### Crystals that contain bismuth: minimum direct gaps

The table lists the minimum direct gaps of 10 crystals that contain bismuth, calculated with r2SCAN+D3(BJ) in GPAW 26.7.0. Prior to these calculations, each structure was relaxed using PBEsol. Mean atomic mass is set by the formula alone and is not a calculated quantity.

```
crystal          structure  mean atomic mass (u)  minimum direct gap (eV)
AlBiO3    cubic perovskite                  56.8                      2.4
NaBiSe2                R3m                  97.5                      1.8
Li3Bi                Fm-3m                  57.4                      1.7
CuBiS2                Pnma                  84.2                      0.9
Mg3Bi2               P-3m1                  98.2                      0.5
CuBiS2                R-3m                  84.2                      1.1
SrMg2Bi2             P-3m1                 110.8                      1.2
CsBiF6                 R-3                  57.0                      4.0
Na6BiAs              P-6m2                  52.7                      0.3
CuBiTe2               Pnma                 131.9                      0.8
```

Within this set, mean atomic mass and minimum direct gap appear unrelated. Compare AlBiO3 and CsBiF6. Their mean atomic masses are close, 56.8 u and 57.0 u, yet their minimum direct gaps are 2.4 eV and 4.0 eV.